The table lists the band gaps of 12 crystals of space group I-4, calculated with PBE+D3(BJ) in Quantum ESPRESSO. Before the calculations reported here, each structure was relaxed using PBEsol. Unlike the other columns, the mean atomic mass requires no calculation beyond the formula.

| crystal | mean atomic mass (u) | band gap (eV) |
|---|---|---|
| AlPO4 | 20.33 | 5.79 |
| SiGeS4 | 38.16 | 2.31 |
| SiSnS4 | 45.84 | 2.17 |
| Al5As4P | 46.56 | 1.46 |
| AlBiO4 | 49.99 | 1.74 |
| Ga2CdS4 | 54.30 | 2.28 |
| SiPbS4 | 60.59 | 0.85 |
| Al2CuAgSe4 | 67.66 | 0.98 |
| Ga2CuAgSe4 | 78.34 | 0.18 |
| Ga2CdSe4 | 81.11 | 1.46 |
| AlGaIn2Sb4 | 101.67 | 0.20 |
| Ga2CdTe4 | 108.89 | 1.14 |

Crystals with a higher mean atomic mass tend to have a smaller band gap. The trend does not hold for Ga2CdSe4 relative to SiPbS4: mean atomic mass 81.11 u against 60.59 u, band gap 1.46 eV against 0.85 eV. The crystal with the higher mean atomic mass thus has the larger band gap.

Comparison of Ga2CdTe4 with Ga2CuAgSe4 gives a further exception. For mean atomic mass, Ga2CdTe4 gives 108.89 u and Ga2CuAgSe4 gives 78.34 u, so Ga2CdTe4 has the higher mean atomic mass. For band gap, Ga2CdTe4 gives 1.14 eV and Ga2CuAgSe4 gives 0.18 eV, so the band gap of Ga2CdTe4 is larger. The band gap ranges from 0.18 eV for Ga2CuAgSe4 to 5.79 eV for AlPO4. Down the group, the band gap decreases at each step: Ga2CdS4 2.28 eV, Ga2CdSe4 1.46 eV, Ga2CdTe4 1.14 eV.